**Table of computed minimum optical phonon frequency and estimated Vickers hardness for crystals that contain arsenic**

Listed below are 6 crystals that contain arsenic together with their minimum optical phonon frequency and estimated Vickers hardness. These quantities were computed with r2SCAN, and the calculations were run in VASP.

| crystal | structure | min. optical phonon at Γ (cm⁻¹) | estimated Vickers hardness (GPa) |
|---|---|---|---|
| AlB3As4 | Amm2 | 90 | 13.2 |
| Al4SbAs2P | P-42m | 93 | 6.4 |
| Al3AsP2 | Imm2 | 120 | 7.5 |
| Ga4SbAs3 | Pmm2 | 59 | 6.6 |
| Al3As2N | I-4m2 | 93 | 8.5 |
| AlAs | wurtzite | 78 | 6.6 |

Within this table, the estimated Vickers hardness and the minimum optical phonon frequency show no clear relation to each other.